# Table of band gap and maximum atomic spin moment for crystals that contain aluminium

Calculations with PBE+U in VASP 6.6.1 supplied the band gap and maximum atomic spin moment shown below for 8 crystals that contain aluminium. The geometries were taken from an earlier relaxation with PBE. The column of mean atomic mass is fixed by the formula of each crystal and is not a computed result.

| crystal | structure | band gap (eV) | max. spin moment of an atom (μB) | mean atomic mass (u) |
|---|---|---|---|---|
| VCr2AlO6 | R3 | 2.0 | 3.0 | 28 |
| Y2AlFeO6 | Fm-3m | 1.9 | 4.3 | 36 |
| VAlNi2O6 | R3 | 1.2 | 1.8 | 29 |
| VMnCrAlO6 | R3 | 0.5 | 4.5 | 28 |
| AlCuSb4O12 | P2/m | 0.0 | 0.2 | 43 |
| La2AlFeSe6 | P4/mmm | 0.0 | 3.5 | 83 |
| La2AlRuO6 | P4/mmm | 0.0 | 0.6 | 50 |
| La2AlFeS6 | P4/mmm | 0.0 | 3.7 | 55 |

Averaged over the 3 crystals that contain lanthanum, the band gap is 0.0 eV. The remaining crystals average 1.1 eV. The mean atomic mass and the band gap broadly move in opposite directions: where the former is higher, the latter is usually smaller. The tendency does not hold for Y2AlFeO6 and VMnCrAlO6. With a mean atomic mass of 36 u, Y2AlFeO6 exceeds VMnCrAlO6 (28 u), while its band gap of 1.9 eV is larger than the 0.5 eV of VMnCrAlO6.